## Crystals of space group P4_12_12: lattice parameter c and volume per atom

This table collects calculated values for 8 crystals of space group P4_12_12. The properties shown are lattice parameter c and volume per atom, and every value comes from PET-MAD-S 1.6 calculations in UPET 0.3.1.

```json
[
  {"crystal": "SnF2", "c (Å)": 8.4186, "volume per atom (Å³)": 18.0},
  {"crystal": "TiO2", "c (Å)": 8.3418, "volume per atom (Å³)": 24.1},
  {"crystal": "GeF2", "c (Å)": 8.2303, "volume per atom (Å³)": 16.7},
  {"crystal": "PbF2", "c (Å)": 8.1034, "volume per atom (Å³)": 18.0},
  {"crystal": "KAlO2", "c (Å)": 7.7119, "volume per atom (Å³)": 14.6},
  {"crystal": "GeO2", "c (Å)": 7.1153, "volume per atom (Å³)": 14.7},
  {"crystal": "NaAlO2", "c (Å)": 7.0523, "volume per atom (Å³)": 12.4},
  {"crystal": "LiAlO2", "c (Å)": 6.2450, "volume per atom (Å³)": 10.4}
]
```

There is a tendency in the table: where the volume per atom is larger, the lattice parameter c is usually larger as well. It is a tendency, not a strict law, so some crystals may not follow it. TiO2 does not follow this pattern. Its volume per atom of 24.1 Å³ is larger than the 18.0 Å³ of SnF2, yet its lattice parameter c, 8.3418 Å, is smaller than that of SnF2 (8.4186 Å). Consider the series LiAlO2 6.2450 Å, NaAlO2 7.0523 Å, KAlO2 7.7119 Å. Only one element changes here, each time to the next one down the same group, and the lattice parameter c goes up at each step. Taking the mean lattice parameter c over the 3 crystals that contain aluminium gives 7.0031 Å. For the remaining crystals, the mean is 8.0419 Å.